Table of outward shift of the neighbours and maximum shift of a host atom: point defects in crystals that contain silicon

The table gives outward shift of the neighbours and maximum shift of a host atom for 15 point defects in crystals that contain silicon, calculated with Tersoff in LAMMPS.

```
crystal	crystal structure	defect	mean outward shift of neighbours (Å)	max. shift of a host atom (Å)
SiGe5	R3	Si-on-Ge antisite (site 5 of 6), cell of 24 atoms	-0.032	0.0
SiGe	R3m	Ge vacancy (site 2 of 5), cell of 29 atoms	-0.630	2.5
SiGe2	Imma	Si-on-Ge antisite (next to 2 Ge and 2 Si), cell of 30 atoms	-0.035	0.0
SiO2	Cm	O vacancy (site 13 of 14), cell of 35 atoms	-0.312	0.3
Si2Ge	P3m1	Si-on-Ge antisite (site 2 of 4), cell of 48 atoms	-0.031	0.0
Si3Ge5	Cm	Ge vacancy (site 10 of 10), cell of 31 atoms	0.086	0.1
Si3Ge2	R3m	Ge vacancy (next to 1 Ge and 3 Si), cell of 29 atoms	-0.629	2.5
SiC	wurtzite	C-on-Si antisite, cell of 36 atoms	-0.271	0.3
Si9Ge	R3m	Ge-on-Si antisite (site 7 of 9), cell of 40 atoms	0.032	0.0
SiGe7	Cm	Ge-on-Si antisite, cell of 32 atoms	0.029	0.0
SiGe3	P-6m2	Si vacancy, cell of 31 atoms	0.145	0.2
Si5Ge3	P3m1	Ge-on-Si antisite (site 3 of 5), cell of 32 atoms	0.030	0.0
Si3Ge	Cm	Si vacancy (site 6 of 9), cell of 23 atoms	0.157	0.8
Si3Ge7	R3m	Ge vacancy (site 5 of 7), cell of 39 atoms	0.076	0.1
Si13Ge	Cm	Ge-on-Si antisite (site 1 of 13), cell of 42 atoms	0.034	0.0
```

Across these crystals, outward shift of the neighbours and maximum shift of a host atom appear unrelated.